We ran PBE calculations in SIESTA 5.4.2 on 10 crystals that contain lanthanum, and what you see in the table are the resulting band gaps. Just so it's clear, the relaxation of the structures was done earlier, with r2SCAN. Keep in mind that the mean atomic mass comes from the formula, not from the calculations.

| crystal | structure | band gap (eV) | mean atomic mass (u) |
|---|---|---|---|
| LaAlO3 | R-3c | 3.863 | 42.8 |
| LaHfAlPbO6 | F-43m | 3.220 | 64.8 |
| LaTaSiGeO8 | I-4m2 | 3.079 | 45.7 |
| KLaHf2O6 | Fm-3m | 2.642 | 63.1 |
| CsLaNb2O7 | P4/mmm | 1.543 | 51.8 |
| La3ZnAg2 | P-3m1 | 0.000 | 116.3 |
| LaZn | CsCl type | 0.000 | 102.1 |
| La3Al | P6_3/mmc | 0.000 | 110.9 |
| LaAlAu | P6_3/mmc | 0.000 | 121.0 |
| LaNbAlPbO6 | F-43m | 0.000 | 56.2 |

Averaged over the 6 crystals that contain oxygen, the band gap is 2.391 eV, while the others come to 0.000 eV. If you sort by band gap, the mean atomic mass mostly goes down, so a larger band gap tends to come with a lower mean atomic mass. Against the trend, LaHfAlPbO6 has a larger band gap than CsLaNb2O7, 3.220 eV against 1.543 eV, and a mean atomic mass that is higher, 64.8 u against 51.8 u.